## Table of band gaps for crystals that contain niobium

The table below lists the band gaps of 7 crystals that contain niobium, as calculated with WC in ABINIT. The crystal structures had been relaxed with PBE before these calculations. Of the quantities listed, only the mean atomic mass is obtained from the formula rather than from the calculations.

| crystal | mean atomic mass (u) | band gap (eV) |
|---|---|---|
| Li2TaNbO6 (R3) | 38 | 3.5 |
| NaNbO2 (P6_3/mmc) | 37 | 1.4 |
| LiNbS3 (R3c) | 39 | 0.8 |
| NaNbSe2 (P6_3/mmc) | 68 | 0.5 |
| Nb2SnC (P6_3/mmc) | 79 | 0.0 |
| Ta2NbC3 (Immm) | 82 | 0.0 |
| NbN (WC type) | 53 | 0.0 |

As the mean atomic mass increases, the band gap mostly decreases. Compare Li2TaNbO6 with NaNbO2. The mean atomic mass is higher for Li2TaNbO6 (38 u, against 37 u), while the band gap of Li2TaNbO6 is larger (3.5 eV, against 1.4 eV).

Measured band gaps are usually larger than those calculated with WC.